### Mean nearest-neighbour distance and surface energy in films with (010) faces, computed values

This table holds the mean nearest-neighbour distance and surface energy of 11 films with (010) faces. The numbers come from PET-MAD-S 1.6 calculations run in UPET.

```
crystal            crystal structure    film  mean nearest-neighbour distance (Å)  surface energy (J/m²)
GeSnO4(010)                   P2_1/c   7.0 Å                               1.8778                  1.238
TiVWN3(010)                     Amm2   4.3 Å                               2.0122                  3.204
AlGaIn3Sb3N2(010)                 Cm   4.0 Å                               2.1724                  0.267
ScInN2(010)                     Pmmn   4.6 Å                               2.2130                  1.083
AlAgSeS(010)                      Cc  12.5 Å                               2.3562                  0.453
NbVP2(010)                      Imm2   9.9 Å                               2.4079                  2.781
TiNbSi4(010)                    Amm2   3.6 Å                               2.4489                  2.097
WMo(010)                        Cmmm   4.5 Å                               2.5883                  3.130
NbW(010)                        Cmmm   6.7 Å                               2.7439                  2.855
In2Sn(010)                      C2/m   6.7 Å                               3.1451                  0.332
SrPb(010)                       Cmcm  12.2 Å                               3.3226                  0.338
```

Plot surface energy against mean nearest-neighbour distance for these crystals. The points show no clear pattern. SrPb(010) has the largest mean nearest-neighbour distance in the table, with 3.3226 Å. GeSnO4(010) has the smallest mean nearest-neighbour distance, with 1.8778 Å.